Density of states near the Fermi level, maximum shift of a host atom and outward shift of the neighbours for point defects in crystals that contain titanium

The table lists density of states near the Fermi level, maximum shift of a host atom and outward shift of the neighbours for 13 point defects in crystals that contain titanium, calculated with PBEsol in the unnamed plane-wave code.

| crystal | crystal structure | defect | DOS within 0.4 eV of the Fermi level (states/eV per atom) | max. shift of a host atom (Å) | mean outward shift of neighbours (Å) |
|---|---|---|---|---|---|
| Hf4TiN5 | I4/mmm | N vacancy (next to 6 Hf), cell of 49 atoms | 0.34 | 0.05 | 0.0 |
| Ti3MoSi4 | Pmmm | Mo-on-Ti antisite (site 3 of 3), −1.5% biaxial strain in the (010) plane, cell of 32 atoms | 0.63 | 0.06 | 0.0 |
| TiCrC2 | R-3m | Cr vacancy, cell of 27 atoms | 0.49 | 0.06 | 0.0 |
| Ti3W3C5 | Cm | Ti vacancy (site 1 of 2), cell of 32 atoms | 0.33 | 0.07 | 0.0 |
| HfTiN | Cmmm | Ti-on-Hf antisite, cell of 24 atoms | 0.49 | 0.08 | -0.1 |
| HfTi5N6 | C2/m | Ti vacancy (site 2 of 3), cell of 23 atoms | 0.34 | 0.08 | 0.1 |
| TiTaNb2C4 | P4mm | Ti vacancy, cell of 31 atoms | 0.29 | 0.09 | 0.1 |
| TiC | R-3m | C vacancy, +3% biaxial strain in the (111) plane, cell of 31 atoms | 0.25 | 0.09 | 0.1 |
| ZrTi4N5 | C2/m | N vacancy (next to 6 Ti), cell of 29 atoms | 0.42 | 0.11 | 0.1 |
| TiBe3 | R-3m | Be vacancy (site 2 of 3), cell of 35 atoms | 0.56 | 0.14 | 0.0 |
| Zr2HfTi2N5 | Cm | Ti vacancy (site 1 of 2), cell of 29 atoms | 0.28 | 0.15 | 0.1 |
| TiSe | Pnma | Ti-on-Se antisite, cell of 32 atoms | 0.75 | 0.15 | 0.0 |
| TiMoSi2C4 | P3m1 | C-on-Si antisite (site 2 of 2), cell of 32 atoms | 0.37 | 0.29 | -0.2 |

Of the crystals listed, the C-on-Si antisite in TiMoSi2C4 has the largest maximum shift of a host atom and the N vacancy in Hf4TiN5 the smallest. The data show no clear dependence of maximum shift of a host atom on outward shift of the neighbours.